Tantalum-doped crystals that contain carbon: change in volume per atom and distance to the site's neighbours

Calculated values of change in volume per atom and distance to the site's neighbours are given below for 9 tantalum-doped crystals that contain carbon. All were obtained with PBE using GPAW.

```
crystal   crystal structure                                                                defect  change in volume (%)  mean distance to neighbours (Å)
Ti2Si3C5               P3m1                                            Ta-doped, cell of 30 atoms                  0.84                           2.0403
NbSiC2               P6_3mc                                            Ta-doped, cell of 32 atoms                  0.03                           2.0849
NbC                  I4/mmm  Ta-doped, +0.75% biaxial strain in the (001) plane, cell of 32 atoms                  0.01                           2.2374
TiNbC                  P3m1                                            Ta-doped, cell of 27 atoms                 −0.03                           2.1815
Hf2Nb4C5                 C2                                            Ta-doped, cell of 33 atoms                 −0.04                           2.2194
SiSnC2                 P3m1                                            Ta-doped, cell of 36 atoms                 −0.70                           2.0664
Hf4C3N                Pm-3m                                            Ta-doped, cell of 32 atoms                 −0.84                           2.2713
ZrC               rock salt                                            Ta-doped, cell of 32 atoms                 −1.03                           2.2884
Zr2BC                  R-3m                                            Ta-doped, cell of 28 atoms                 −1.42                           2.3246
```

- Among the crystals listed, Ta-doped Ti2Si3C5 has the largest change in volume per atom, at 0.84 %, and Ta-doped Zr2BC the smallest, at −1.42 %.
- Where the change in volume per atom is larger, the distance to the site's neighbours is, as a rule, smaller.
- Against this trend, the distance to the site's neighbours of Ta-doped NbC (2.2374 Å) is larger than that of Ta-doped SiSnC2 (2.0664 Å), even though the change in volume per atom of Ta-doped NbC (0.01 %) is larger than that of Ta-doped SiSnC2 (−0.70 %).
- For the 4 crystals that contain niobium, the change in volume per atom averages −0.01 %, whereas the remaining crystals average −0.63 %.